Lattice parameter a and formation energy of crystals of space group P-3m1 that contain germanium

In this example, 10 crystals of space group P-3m1 that contain germanium are compared. Their lattice parameter a and formation energy were calculated with PBE, using Quantum ESPRESSO. The column of mean atomic mass was not produced by the calculations. It is simply worked out from the formula.

| crystal | mean atomic mass (u) | a (Å) | formation energy (eV/atom) |
|---|---|---|---|
| SiGeO4 | 27.5 | 5.44 | -2.09 |
| LaAl2Ge2 | 67.6 | 4.33 | -0.48 |
| GePb2Se3 | 120.7 | 4.25 | -0.43 |
| CaAl2Ge2 | 47.9 | 4.21 | -0.39 |
| GeSn2Se3 | 91.2 | 4.19 | -0.35 |
| GeSn2S3 | 67.7 | 4.04 | -0.34 |
| Ge2PbSe3 | 98.2 | 4.12 | -0.31 |
| GeSn2Te3 | 115.5 | 4.43 | -0.21 |
| Au2Ge2Se5 | 103.8 | 3.96 | -0.05 |
| Au2Ge2S5 | 77.7 | 3.78 | 0.05 |

In general, the lattice parameter a tends to be smaller where the formation energy is higher. This is a tendency, not a strict rule. Not all crystals follow the trend, as GeSn2Te3 and CaAl2Ge2 show. The formation energy is higher for GeSn2Te3 (-0.21 eV/atom versus -0.39 eV/atom), but the lattice parameter a of GeSn2Te3, 4.43 Å, is larger than that of CaAl2Ge2, 4.21 Å. The largest lattice parameter a in the table is found for SiGeO4 (5.44 Å), and the smallest lattice parameter a for Au2Ge2S5 (3.78 Å).